Calculations with PBE+D4 in the unnamed plane-wave code were carried out for 7 crystals that contain sulfur. The table lists the resulting density and volume per atom. The mean atomic mass was not a result of the calculations. It followed from the chemical formula.

| crystal | density (g/cm³) | mean atomic mass (u) | volume per atom (Å³) |
|---|---|---|---|
| HgS (zinc blende) | 7.5 | 116.33 | 25.88 |
| EuS (rock salt) | 6.4 | 92.01 | 24.04 |
| SnS2 (CdI2 type) | 4.5 | 60.94 | 22.55 |
| TaS2 (CdI2 type) | 7.1 | 81.69 | 19.13 |
| PtS2 (CdI2 type) | 8.1 | 86.40 | 17.68 |
| WS2 (P6_3/mmc) | 7.8 | 82.65 | 17.53 |
| BeS (zinc blende) | 2.4 | 20.54 | 14.06 |

A higher mean atomic mass mostly went together with a larger volume per atom. The trend did not hold for PtS2 compared with SnS2. Although PtS2 had the higher mean atomic mass (86.40 u versus 60.94 u), its volume per atom (17.68 Å³) was smaller than that of SnS2 (22.55 Å³). The volume per atom was largest for HgS (25.88 Å³) and smallest for BeS (14.06 Å³).